Calculated mean nearest-neighbour distance and minimum direct gap for films that contain germanium

We calculated the mean nearest-neighbour distance and minimum direct gap of 8 films that contain germanium. The method was PBEsol. The program was the unnamed code. The results are collected in the table below.

| crystal | crystal structure | film | mean nearest-neighbour distance (Å) | minimum direct gap (eV) |
|---|---|---|---|---|
| GeSnTeSe(11-20) | R3m | 6.3 Å | 2.64 | 0.6 |
| Si2Ge4Sn3C(100) | Imm2 | 4.0 Å | 2.29 | 0.4 |
| GeSnPb3C3(11-20) | P3m1 | 7.9 Å | 2.26 | 0.4 |
| ZnBeGeSnP4(100) | I-4 | 13.5 Å | 2.25 | 0.2 |
| CdGeN2(010) | Pna2_1 | 13.7 Å | 1.93 | 1.1 |
| GeO2(101) | rutile | 7.3 Å | 1.79 | 2.3 |
| LaTaSiGeO8(100) | I-4m2 | 10.4 Å | 1.78 | 2.6 |
| GeN2(001) | Pa-3 | 9.4 Å | 1.61 | 1.7 |

The minimum direct gap is largest for LaTaSiGeO8(100). Its value is 2.6 eV. The minimum direct gap is smallest for ZnBeGeSnP4(100). Its value is 0.2 eV. The minimum direct gap and the mean nearest-neighbour distance tend to move in opposite directions. Where the minimum direct gap is larger, the mean nearest-neighbour distance is usually smaller. A few crystals may not follow this. Not every crystal follows this trend. Compare GeSnTeSe(11-20) with ZnBeGeSnP4(100). GeSnTeSe(11-20) has the larger minimum direct gap of the two, 0.6 eV against 0.2 eV. Yet its mean nearest-neighbour distance is larger, 2.64 Å against 2.25 Å. Let us compare averages. The 4 crystals that contain tin have a mean minimum direct gap of 0.4 eV. The rest have a mean minimum direct gap of 1.9 eV.